For 10 crystals that contain silver, effective electron mass and band gap were calculated with HSE06 in the unnamed code and are tabulated below. All crystal structures had been relaxed with r2SCAN prior to these calculations.

```
crystal       structure  electron mass (mₑ)  band gap (eV)
AgC2N3             Cmcm                0.44           4.14
GaAgSnS4            I-4                0.26           2.60
Ag3PS4            I-42m                0.24           2.15
GaAgO2             P3m1                0.27           1.96
BeAg2SnSe4          I-4                0.14           1.42
CdAg2SiSe4        I-42m                0.14           1.36
Cu2AgPSe4         I-42m                0.13           1.25
CdAg2GeSe4        I-42m                0.10           0.85
TlAgTe             Cmcm                0.12           0.82
Cu3AgGe4P4S4        R3m                0.11           0.49
```

The band gap ranges from 0.49 eV for Cu3AgGe4P4S4 to 4.14 eV for AgC2N3. Band gap and effective electron mass tend to increase together across the table. GaAgSnS4 and GaAgO2 run against this trend. The band gap of GaAgSnS4 is larger (2.60 eV against 1.96 eV), but its effective electron mass is smaller (0.26 mₑ against 0.27 mₑ). Such calculations do not show whether all of these crystals can be made, and some exist only on paper.